This table gives calculated values of the density and lattice parameter a for 9 crystals of the NiAs type. The calculations were carried out with PET-OMat-S in UPET. While the other quantities were calculated, the mean atomic mass is obtained simply from the formula.

```
crystal  density (g/cm³)   a (Å)  mean atomic mass (u)
AlP                 2.98  3.5725                    29
GaSe                5.71  3.8588                    74
PbS                 7.24  4.1609                   120
PbTe                7.72  4.5649                   167
PbSe                7.79  4.3160                   143
RuGe                9.22  3.3918                    87
RhSn                9.38  3.9781                   111
MnBi                9.46  4.3361                   132
CoIr               16.12  2.6709                   126
```

Crystals with a higher mean atomic mass tend to have a larger lattice parameter a as well, although the relation is not strict. The comparison of CoIr with GaSe runs against this pattern. Although CoIr has a higher mean atomic mass (126 u versus 74 u), its lattice parameter a of 2.6709 Å is smaller than that of GaSe (3.8588 Å).